The maximum gap near the Fermi level and maximum atomic spin moment below were calculated for 9 point defects in crystals that contain germanium with HSE06@PBE, using GPAW. All crystal structures had been relaxed with another method, r2SCAN, before these runs.

| crystal | crystal structure | defect | max. gap near the Fermi level (eV) | max. spin moment of an atom (μB) |
|---|---|---|---|---|
| Ba2ZnGe2O7 | P-42_1m | Sb-doped, cell of 24 atoms | 2.238 | 0.14 |
| Si3GeO8 | C2 | B-doped, cell of 24 atoms | 5.497 | 0.16 |
| Ge2SiN4 | I-42d | N interstitial, cell of 29 atoms | 1.611 | 0.17 |
| Si3Ge3N8 | Pm | N vacancy (site 2 of 8), cell of 27 atoms | 2.077 | 0.21 |
| Si5GeN8 | Pm | 6.25% C | 2.990 | 0.23 |
| SiGe2Sn3N8 | Pm | 12.5% C | 1.270 | 0.24 |
| SiGeO4 | Cm | 16.7% B | 4.576 | 0.25 |
| Si2GeSnO8 | Pm | 6.25% N | 2.752 | 0.29 |
| Ge3SnO8 | Cmmm | N-doped, cell of 24 atoms | 2.740 | 0.29 |

At 5.497 eV, the maximum gap near the Fermi level of B-doped Si3GeO8 is the largest in the table. At 1.270 eV, that of SiGe2Sn3N8 with 12.5% C is the smallest. The maximum atomic spin moment says little about the maximum gap near the Fermi level in this set of crystals. The 5 crystals that contain oxygen have a mean maximum gap near the Fermi level of 3.561 eV, the others one of 1.987 eV.